**Maximum shift of a host atom and defect formation energy of point defects in crystals that contain cobalt**

Below you'll find the maximum shift of a host atom and defect formation energy of 10 point defects in crystals that contain cobalt. Everything was calculated in UPET at the PET-OMat-S level.

| crystal | crystal structure | defect | max. shift of a host atom (Å) | defect formation energy (eV) |
|---|---|---|---|---|
| Al2CoRh | P4/mmm | Al vacancy, cell of 31 atoms | 0.07 | 2.764 |
| CoNi3Si8 | Pmmm | Ni vacancy (site 1 of 2), cell of 23 atoms | 0.17 | 2.349 |
| CoSb3 | Im-3 | Co vacancy, cell of 31 atoms | 0.06 | 2.124 |
| TaCo4Mo | F-43m | Co vacancy, cell of 23 atoms | 0.09 | 1.619 |
| Al3FeCo2Ni2 | I4mm | Co-on-Al antisite (site 1 of 3), cell of 32 atoms | 0.06 | 1.481 |
| Hf4Co7Ge6 | Im-3m | Co vacancy (4-fold site), cell of 33 atoms | 0.05 | 1.354 |
| Co3PdSi4 | R3 | Si vacancy (next to 6 Co, 1 Pd and 6 Si), cell of 31 atoms | 0.16 | 0.999 |
| LiSc2Co | Heusler | Li-on-Sc antisite, cell of 32 atoms | 0.13 | 0.964 |
| Fe2CoNi5 | Pmmm | Fe-on-Co antisite, cell of 32 atoms | 0.02 | 0.090 |
| TaCoSb | half-Heusler | Co-on-Ta antisite, cell of 24 atoms | 0.14 | -1.401 |

There's no obvious trend connecting defect formation energy with maximum shift of a host atom in these data. Of all the crystals listed, the Al vacancy in Al2CoRh comes out with the highest defect formation energy, 2.764 eV, while the Co-on-Ta antisite in TaCoSb has the lowest, -1.401 eV.

We treat the defects as neutral, with energies for atoms exchanged with the pure elements.